I computed the substitution energy and distance to the site's neighbours of 12 point defects in crystals that contain arsenic at the PET-OMat-S level with UPET, and the table below summarizes the values.

<table>
<tr><th>crystal</th><th>crystal structure</th><th>defect</th><th>substitution energy (eV)</th><th>mean distance to neighbours (Å)</th></tr>
<tr><td>AlAs</td><td>zinc blende</td><td>Te-doped, cell of 32 atoms</td><td>0.534</td><td>2.71</td></tr>
<tr><td>AlGa2As3</td><td>Imm2</td><td>Ge-doped, cell of 30 atoms</td><td>0.973</td><td>2.50</td></tr>
<tr><td>InPd5As</td><td>P4/mmm</td><td>Co-doped, cell of 28 atoms</td><td>1.563</td><td>2.84</td></tr>
<tr><td>Al4As3P</td><td>R3m</td><td>Ga-doped, +3% biaxial strain in the (0001) plane, cell of 32 atoms</td><td>0.388</td><td>2.49</td></tr>
<tr><td>Al2AsP</td><td>P-4m2</td><td>Sn-doped, cell of 32 atoms</td><td>2.661</td><td>2.60</td></tr>
<tr><td>Al5Ga2As7</td><td>C2</td><td>Mg-doped, cell of 28 atoms</td><td>0.190</td><td>2.60</td></tr>
<tr><td>InAs</td><td>zinc blende</td><td>B-doped, cell of 32 atoms</td><td>1.759</td><td>2.18</td></tr>
<tr><td>Al8SbAs7</td><td>C2</td><td>Ga-doped, cell of 32 atoms</td><td>0.234</td><td>2.53</td></tr>
<tr><td>AlIn2As3</td><td>P3m1</td><td>Si-doped, cell of 48 atoms</td><td>1.307</td><td>2.57</td></tr>
<tr><td>GaIn3As4</td><td>R3m</td><td>Pb-doped, cell of 32 atoms</td><td>0.866</td><td>2.80</td></tr>
<tr><td>NaLiSn4As4</td><td>P2/m</td><td>In-doped, cell of 30 atoms</td><td>0.164</td><td>2.72</td></tr>
<tr><td>Al2Ga5As6P</td><td>R3m</td><td>Te-doped, cell of 42 atoms</td><td>0.451</td><td>2.72</td></tr>
</table>

The lowest substitution energy in this set is that of In-doped NaLiSn4As4 (0.164 eV), and the highest is that of Sn-doped Al2AsP (2.661 eV). The substitution energy and the distance to the site's neighbours do not appear to be related in any clear way here. The mean substitution energy is 1.374 eV among the 4 crystals that contain indium and 0.699 eV among the others. Defect energies refer to neutral defects, with atoms exchanged with the pure elements.